Indium-doped crystals that contain nitrogen: substitution energy and distance to the site's neighbours

For 17 indium-doped crystals that contain nitrogen, the substitution energy and distance to the site's neighbours listed here come from calculations with MACE-MPA-0, carried out in MACE.

```
crystal    crystal structure                                                             defect  substitution energy (eV)  mean distance to neighbours (Å)
Ge3N4                  Fd-3m                                         In-doped, cell of 28 atoms                       0.3                           2.1074
HfGeSn2N4                 Cm                                         In-doped, cell of 32 atoms                       0.6                           2.1603
Th2SbN2               I4/mmm  In-doped, −2% biaxial strain in the (001) plane, cell of 25 atoms                       0.8                           3.8322
WMoN2                   P3m1                                         In-doped, cell of 36 atoms                       1.0                           2.3283
GaN              zinc blende                                         In-doped, cell of 32 atoms                       1.4                           2.1336
KMgScN2                P-4m2                                         In-doped, cell of 40 atoms                       1.7                           2.2196
Al3GaPN3                P3m1                                         In-doped, cell of 32 atoms                       2.1                           2.1633
MgCN2               P6_3/mmc                                         In-doped, cell of 72 atoms                       2.4                           2.2761
Si2GeN4                   P1                                         In-doped, cell of 28 atoms                       2.4                           2.0608
CrWMo2N4               P-3m1                                         In-doped, cell of 32 atoms                       2.9                           2.2400
CrMo3N4                P-3m1                                         In-doped, cell of 32 atoms                       2.9                           2.2376
AlCuSi2N4                I-4                                         In-doped, cell of 32 atoms                       3.1                           2.1185
Sc3TiN4                Pm-3m                                         In-doped, cell of 32 atoms                       3.8                           2.3523
Ge2SiN4                  R3m                                         In-doped, cell of 28 atoms                       3.9                           2.1756
Y3SiBrN4               P-43m                                         In-doped, cell of 36 atoms                       4.1                           2.5501
Si3N4                 P6_3/m                                         In-doped, cell of 28 atoms                       5.5                           2.0425
BN               zinc blende                                         In-doped, cell of 54 atoms                      10.4                           1.9042
```

The highest substitution energy in the table belongs to In-doped BN, at 10.4 eV, while In-doped Ge3N4 sits at the other end with 0.3 eV. Comparing the substitution energy with the distance to the site's neighbours reveals no obvious pattern among these crystals.

The defects considered here are neutral, and their energies refer to atoms exchanged with the pure elements.